## Calculated maximum zone-centre phonon frequency without LO shift and mean nearest-neighbour distance of crystals of space group I4/mmm

We calculated the maximum zone-centre phonon frequency without LO shift and mean nearest-neighbour distance of 8 crystals of space group I4/mmm with PBEsol, using VASP, and the results are collected in the following table.

| crystal | max. phonon at Γ, no LO shift (cm⁻¹) | mean nearest-neighbour distance (Å) |
|---|---|---|
| Sc2AlN3 | 710.12 | 2.09 |
| HfTi2C3 | 676.81 | 2.14 |
| Mg3Sn2As2O2 | 468.56 | 2.44 |
| Li3SbO4 | 702.44 | 2.01 |
| Ba2ZrS4 | 366.68 | 2.66 |
| Bi2SO2 | 455.25 | 2.48 |
| Na4I2O | 365.84 | 2.56 |
| Ta3Cu2 | 202.62 | 2.66 |

Crystals with a larger mean nearest-neighbour distance tend to have a lower maximum zone-centre phonon frequency without LO shift. An exception is Sc2AlN3: its mean nearest-neighbour distance (2.09 Å) is larger than that of Li3SbO4 (2.01 Å), yet its maximum zone-centre phonon frequency without LO shift (710.12 cm⁻¹) is higher than that of Li3SbO4 (702.44 cm⁻¹).